## Calculated density of states near the Fermi level and work function across films with (110) faces that contain tantalum

The table below lists the density of states near the Fermi level and work function of 15 films with (110) faces that contain tantalum, all calculated with r2SCAN in VASP 6.6.1. For the record, PBEsol was used to relax the crystal structures before these values were calculated.

```
crystal         crystal structure                     film  DOS within 0.2 eV of the Fermi level (states/eV per atom)  work function (eV)
ZrTaC2(110)                P4/mmm                    6.8 Å                                                      0.264                 3.2
MgTa2CdN4(110)                  –   9 Å, Cd at the surface                                                      0.278                 2.8
Ta2NbC3(110)                    –   9 Å, Nb at the surface                                                      0.324                 3.7
TaNbC2(110)                P4/mmm                    4.4 Å                                                      0.332                 3.2
TaC(110)                rock salt                   11.0 Å                                                      0.335                 4.0
Ta2VC3(110)                     –    9 Å, V at the surface                                                      0.397                 4.4
TiTa2W2C5(110)             I4/mmm                    8.8 Å                                                      0.422                 3.8
Ta3Nb2C5(110)                   –   8 Å, Nb at the surface                                                      0.454                 3.7
TaAlRu2(110)               P4/mmm                    8.7 Å                                                      0.521                 4.7
TiTaSi4(110)                 C2/m                    6.8 Å                                                      0.584                 3.6
TaAlCo2(110)               P4/mmm                    5.9 Å                                                      0.747                 4.5
Ta2W(110)                       –   14 Å, W at the surface                                                      1.105                 4.8
Ta2Mo(110)                      –  14 Å, Mo at the surface                                                      1.135                 4.4
TaCo2Mo(110)                 Pmmm                    8.6 Å                                                      1.139                 4.8
Ta(110)                       bcc                    4.6 Å                                                      1.423                 4.7
```

At the top end of the density of states near the Fermi level range sits Ta(110) with 1.423 states/eV per atom, and at the bottom end sits ZrTaC2(110) with 0.264 states/eV per atom. A larger work function mostly comes with a higher density of states near the Fermi level in this table, though not in every case.

Exceptions exist. Take TaC(110): its work function, 4.0 eV, is larger than that of TiTaSi4(110), 3.6 eV. Yet its density of states near the Fermi level, 0.335 states/eV per atom, is lower than that of TiTaSi4(110), 0.584 states/eV per atom. On average, the density of states near the Fermi level is 0.361 states/eV per atom for the 7 crystals that contain carbon, and 0.867 states/eV per atom for the others.